Below are 7 point defects in crystals that contain oxygen. For each, maximum gap near the Fermi level and change in volume per atom were computed with PBEsol in the unnamed plane-wave code.

| crystal | crystal structure | defect | max. gap near the Fermi level (eV) | change in volume (%) |
|---|---|---|---|---|
| Y2O3 | P-3m1 | Se-doped, cell of 45 atoms | 3.45 | 3.53 |
| MgZnGe2O6 | R3 | F-doped, cell of 40 atoms | 2.66 | 2.35 |
| AlInO3 | R32 | F-doped, cell of 40 atoms | 2.19 | 1.50 |
| Y2Si2O7 | P2_1/m | Ge-doped, cell of 44 atoms | 4.79 | 0.88 |
| YTaO4 | C2/c | Nb-doped, cell of 24 atoms | 3.73 | 0.01 |
| Mg3ZnO4 | Cmmm | Li-doped, cell of 48 atoms | 3.41 | −0.46 |
| ZrTi2Pb3O9 | Pm | Sr-doped, cell of 30 atoms | 2.18 | −0.96 |

No clear link between change in volume per atom and maximum gap near the Fermi level appears here. The maximum gap near the Fermi level of Ge-doped Y2Si2O7 is the largest here, at 4.79 eV. That of Sr-doped ZrTi2Pb3O9 is the smallest, at 2.18 eV. Of the crystals, 3 contain yttrium. Their mean maximum gap near the Fermi level is 3.99 eV, against 2.61 eV for the others.